Calculated formation energy, band gap, density and volume per atom of crystals that contain aluminium

Calculations with r2SCAN in VASP were made for 9 crystals that contain aluminium, and the formation energy, band gap, density and volume per atom obtained from them are listed below.

```
crystal              formation energy (eV/atom)  band gap (eV)  density (g/cm³)  volume per atom (Å³)
Al2O3 (R-3)                               -3.29            6.9             3.80                   8.9
ScZnAlO4 (Imma)                           -3.03            4.0             4.47                  10.7
YAl8Cu4 (I4/mmm)                          -0.34            0.0             4.77                  15.0
AlCu (NiAs type)                          -0.01            0.0             4.99                  15.0
CdAl2O4 (spinel)                          -2.74            3.4             5.19                  10.5
LuAl2InAs4 (P4/mmm)                       -0.49            0.0             6.38                  20.9
Al3CuPt (P3m1)                            -0.67            0.0             7.33                  15.4
BaAl2PbO6 (P4/mmm)                        -2.42            0.0             7.36                  11.2
Hf2TaAlO8 (I-4)                           -3.53            3.9             9.20                  10.4
```

The values of the volume per atom spanned the range between Al2O3, with 8.9 Å³, and LuAl2InAs4, with 20.9 Å³. Where the volume per atom was larger, the band gap was mostly smaller. This did not hold for ScZnAlO4 and CdAl2O4. The volume per atom of ScZnAlO4 was larger (10.7 Å³ against 10.5 Å³), while its band gap was larger (4.0 eV against 3.4 eV). For the 5 crystals that contain oxygen, the mean volume per atom was 10.3 Å³. For the rest of the table it was 16.6 Å³.